**Table of mean nearest-neighbour distance and density for crystals of space group Fd-3m that contain oxygen**

The values in this table are calculated mean nearest-neighbour distance and density for 17 crystals of space group Fd-3m that contain oxygen, obtained with PET-OMat-S as implemented in UPET 0.3.1. Mean atomic masses come from the formulas, not from the calculations.

| crystal | mean nearest-neighbour distance (Å) | mean atomic mass (u) | density (g/cm³) |
|---|---|---|---|
| V2Si2O7 | 1.842 | 24.55 | 4.5 |
| Sc2Si2O7 | 1.861 | 23.46 | 4.2 |
| CuO2 | 1.939 | 31.85 | 4.6 |
| In2Ge2O7 | 1.976 | 44.26 | 6.7 |
| Mn2Re2O7 | 2.019 | 54.03 | 7.4 |
| Hg2Re2O7 | 2.040 | 80.51 | 10.2 |
| Ga3O4 | 2.046 | 39.02 | 5.7 |
| RbRu2O6 | 2.052 | 42.62 | 4.9 |
| RbOs2O6 | 2.070 | 62.44 | 6.9 |
| La2V2O7 | 2.070 | 44.70 | 5.7 |
| Rh3O4 | 2.071 | 53.25 | 7.4 |
| La2Ti2O7 | 2.077 | 44.14 | 5.6 |
| Ir3O4 | 2.088 | 91.52 | 12.4 |
| KAlO2 | 2.146 | 24.52 | 2.5 |
| Sn2Bi2O7 | 2.157 | 69.76 | 8.2 |
| CsAlO2 | 2.183 | 47.97 | 4.6 |
| RbGaO2 | 2.251 | 46.80 | 4.1 |

Of all entries, Ir3O4 has the highest density (12.4 g/cm³) and KAlO2 the lowest (2.5 g/cm³). Crystals with a higher mean atomic mass mostly have a higher density as well. RbGaO2 and Ga3O4 go against this tendency. The mean atomic mass of RbGaO2 is higher (46.80 u against 39.02 u), yet its density is lower: 4.1 g/cm³ against 5.7 g/cm³. The lower density of RbGaO2 compared with Ga3O4 comes from the room its atoms take up. Its volume per atom is 18.926 Å³ against 11.428 Å³, which more than offsets the heavier atoms of RbGaO2, since density is mass over volume per atom.